**Crystals of space group Pa-3: band gap and longitudinal speed of sound**

The band gap and longitudinal speed of sound shown for these 10 crystals of space group Pa-3 come from PBEsol calculations run in the unnamed code.

| crystal | band gap (eV) | longitudinal speed of sound (km/s) |
|---|---|---|
| PdTe2 | 0.00 | 3.9 |
| PdSe2 | 0.00 | 4.1 |
| MoSe2 | 0.00 | 4.9 |
| PtAs2 | 0.22 | 5.1 |
| NiAs2 | 0.00 | 5.5 |
| LuHO2 | 4.62 | 5.6 |
| AlAs | 0.35 | 5.6 |
| InHO2 | 1.69 | 6.4 |
| TiO2 | 1.45 | 9.3 |
| AlHO2 | 5.42 | 10.7 |

The longitudinal speed of sound and the band gap mostly rise together across the table. TiO2 has a higher longitudinal speed of sound than LuHO2 (9.3 km/s against 5.6 km/s). Its band gap, at 1.45 eV, is nevertheless smaller than the 4.62 eV of LuHO2. At 10.7 km/s, the longitudinal speed of sound of AlHO2 is the highest in the table. That of PdTe2, at 3.9 km/s, is the lowest. A mean longitudinal speed of sound of 8.0 km/s holds for the 4 crystals that contain oxygen, and one of 4.8 km/s for the others.